### Minimum direct gaps of crystals of space group P3m1 that contain phosphorus

The following table gives calculated minimum direct gaps for 11 crystals of space group P3m1 that contain phosphorus. The calculations used r2SCAN and were carried out with GPAW. The geometries used here were obtained from an earlier relaxation with PBEsol. Mean atomic masses are included for reference. They follow from the formula of each crystal.

| crystal | minimum direct gap (eV) | mean atomic mass (u) |
|---|---|---|
| AlGa2As2P | 1.5 | 57.87 |
| GaB2P3 | 1.5 | 30.71 |
| Al6AsP5 | 2.6 | 32.64 |
| Al2AsP | 2.4 | 39.96 |
| AlGa5P6 | 1.9 | 46.79 |
| AlIn2AsP2 | 1.2 | 65.58 |
| Al4Ga2As5P | 1.5 | 54.41 |
| GaInSbP | 0.3 | 84.32 |
| In3As2P | 0.4 | 87.55 |
| AlTlAsP | 0.2 | 84.31 |
| ScGaAsP | 1.4 | 55.14 |

Across the table, the mean atomic mass mostly falls as the minimum direct gap rises, though not in every case. The tendency does not hold for Al2AsP and GaB2P3. Although the minimum direct gap of Al2AsP is larger (2.4 eV compared with 1.5 eV), its mean atomic mass, 39.96 u, is higher than that of GaB2P3, 30.71 u. Separating the 3 crystals that contain indium from the others gives mean values of the minimum direct gap of 0.6 eV and 1.6 eV, respectively.